Calculations with TPSS in VASP give the effective electron mass and minimum direct gap shown here. The set holds 9 crystals of four elements. The structures were relaxed beforehand with PBEsol, a different method. One column is different. The mean atomic mass comes from the formula, not from the calculations.

| crystal | structure | electron mass (mₑ) | mean atomic mass (u) | minimum direct gap (eV) |
|---|---|---|---|---|
| Mg2GeH2O5 | Imm2 | 0.451 | 20 | 4.220 |
| K3Mo2ClO7 | P6_3/mmc | 3.334 | 35 | 3.510 |
| Sc2AlInO6 | P-6m2 | 0.546 | 33 | 2.904 |
| CdMoSiO6 | P312 | 1.168 | 37 | 2.218 |
| BaSn2PbO6 | P4/mmm | 0.240 | 68 | 2.144 |
| Lu2AlBiO6 | I4/m | 0.485 | 68 | 2.039 |
| Li2NbBiO6 | R-3 | 0.675 | 41 | 1.879 |
| BaV2Ni2O8 | R-3 | 4.684 | 37 | 1.432 |
| In8SiGeO16 | P-1 | 0.221 | 49 | 1.327 |

Minimum direct gap and mean atomic mass tend to move in opposite directions. Where the minimum direct gap is larger, the mean atomic mass is mostly lower. One exception is BaSn2PbO6 compared with BaV2Ni2O8. The minimum direct gap of BaSn2PbO6 is larger (2.144 eV against 1.432 eV). Its mean atomic mass, 68 u, is still higher than the 37 u of BaV2Ni2O8. Of all the crystals here, Mg2GeH2O5 has the largest minimum direct gap. Its value is 4.220 eV. The smallest minimum direct gap is that of In8SiGeO16, 1.327 eV.